Crystals of space group I4_1/amd: densities of states near the Fermi level

The table lists the densities of states near the Fermi level of 13 crystals of space group I4_1/amd, calculated with LDA in FLEUR. Each structure was first relaxed with r2SCAN. No calculation is needed for the mean atomic mass: the formula gives it.

| crystal | mean atomic mass (u) | DOS within 0.2 eV of the Fermi level (states/eV per atom) |
|---|---|---|
| Sb | 121.8 | 0.537 |
| In | 114.8 | 0.530 |
| WB | 97.3 | 0.301 |
| BiO2 | 80.3 | 0.262 |
| Ge | 72.6 | 0.401 |
| TaB2 | 67.5 | 0.302 |
| MoB2 | 39.2 | 0.433 |
| Al2Cu | 39.2 | 0.332 |
| NbB2 | 38.2 | 0.335 |
| CrB | 31.4 | 0.540 |
| Si | 28.1 | 0.356 |
| Al | 27.0 | 0.488 |
| Si2C | 22.7 | 0.203 |

These data show no clear trend of mean atomic mass with density of states near the Fermi level. The density of states near the Fermi level hardly separates In (0.530 states/eV per atom) from CrB (0.540 states/eV per atom), but the mean atomic mass does: 114.8 u against 31.4 u. At the extremes of density of states near the Fermi level stand CrB with 0.540 states/eV per atom and Si2C with 0.203 states/eV per atom.